## The bulk modulus, Poisson's ratio, Young's modulus and lattice parameter a of crystals of space group I4mm that contain oxygen

This table collects 7 crystals of space group I4mm that contain oxygen together with their bulk modulus, Poisson's ratio, Young's modulus and lattice parameter a. The values come from calculations with SevenNet-l3i5+D3(BJ), run in SevenNet.

| crystal | bulk modulus (GPa) | Poisson's ratio | Young's modulus (GPa) | a (Å) |
|---|---|---|---|---|
| La3YI4O4 | 30.7 | 0.2535 | 45.5 | 5.7705 |
| LaY3I4O4 | 31.5 | 0.2458 | 48.0 | 5.6218 |
| MgSn2PbO4 | 32.8 | 0.2995 | 39.4 | 5.5209 |
| Bi3SbBr4O4 | 37.4 | 0.2539 | 55.2 | 5.4970 |
| Sr2Ca2BiSbO | 47.4 | 0.3085 | 54.5 | 4.7703 |
| Rb2TaNbO6 | 61.0 | 0.2877 | 77.6 | 5.4459 |
| MgSnO2 | 63.1 | 0.3485 | 57.4 | 3.8471 |

The lattice parameter a runs from 3.8471 Å for MgSnO2 up to 5.7705 Å for La3YI4O4. The bulk modulus and the lattice parameter a tend to move in opposite directions: where the bulk modulus is higher, the lattice parameter a is mostly smaller. Here is one case that does not fit: the bulk modulus is 61.0 GPa for Rb2TaNbO6 and 47.4 GPa for Sr2Ca2BiSbO, while the lattice parameter a is 5.4459 Å for Rb2TaNbO6 and 4.7703 Å for Sr2Ca2BiSbO, so Rb2TaNbO6 has the larger lattice parameter a of the two.